The table listed the degree of spin polarisation near the Fermi level and maximum atomic spin moment of 9 crystals that contain selenium, calculated with PBEsol in Quantum ESPRESSO. The crystal structures had been relaxed beforehand with PBE. Mean atomic masses were taken from the composition given by each formula and were not part of the calculated results. Some of these crystals exist only on paper, and calculations of this kind did not show whether all of them can be made.

| crystal | structure | degree of spin polarisation (%) | max. spin moment of an atom (μB) | mean atomic mass (u) |
|---|---|---|---|---|
| CdNiAg3Se4 | P-43m | 1.9 | 0.6 | 90 |
| KLaRu2Se6 | P4/mmm | 2.6 | 0.6 | 85 |
| CdNiAu3Se4 | P-43m | 4.1 | 0.5 | 120 |
| Fe2TeSe | P-3m1 | 40.0 | 2.7 | 80 |
| Cr2TeSe | P-3m1 | 48.9 | 3.6 | 78 |
| TaCrSe4 | Cmmm | 55.4 | 2.6 | 91 |
| CsTiSeO | Pmm2 | 91.4 | 0.5 | 69 |
| RbTiSeO | Pmm2 | 98.0 | 0.6 | 57 |
| Li2VSe2 | P-4m2 | 99.0 | 2.4 | 45 |

Although the mean atomic mass of CdNiAg3Se4 (90 u) was close to that of TaCrSe4 (91 u), the maximum atomic spin moment differed markedly between them, 0.6 μB against 2.6 μB. The mean atomic mass of a crystal here gave no useful indication of its maximum atomic spin moment.